## Maximum atomic spin moment and density of states near the Fermi level for a set of point defects in crystals that contain chromium

The table below lists 8 point defects in crystals that contain chromium with their maximum atomic spin moment and density of states near the Fermi level, all calculated with r2SCAN in VASP 6.6.1. Before these calculations, all structures were relaxed with PBE.

```
crystal    crystal structure                               defect  max. spin moment of an atom (μB)  DOS within 0.4 eV of the Fermi level (states/eV per atom)
Ti4Cr2CN               P-3m1          C vacancy, cell of 31 atoms                               2.9                                                       0.67
CrSb2                 I4/mcm         Sb vacancy, cell of 23 atoms                               3.4                                                       0.55
TiCrCN                   R3m          C vacancy, cell of 27 atoms                               2.5                                                       0.35
HfTaCr4N6               P3m1                               25% Ru                               2.7                                                       0.34
Cr5Te8                 P-3m1                                20% V                               3.3                                                       0.31
NaCrN2                 I-42d         Na vacancy, cell of 31 atoms                               1.2                                                       0.25
CrSi2                 I4/mmm  Cr-on-Si antisite, cell of 27 atoms                               2.6                                                       0.25
Cr2Se3                   R-3                               25% Sn                               3.3                                                       0.24
```

For this set of crystals, knowing the density of states near the Fermi level tells us little about the maximum atomic spin moment. The highest density of states near the Fermi level in the table belongs to the C vacancy in Ti4Cr2CN (0.67 states/eV per atom), and the lowest to Cr2Se3 with 25% Sn (0.24 states/eV per atom).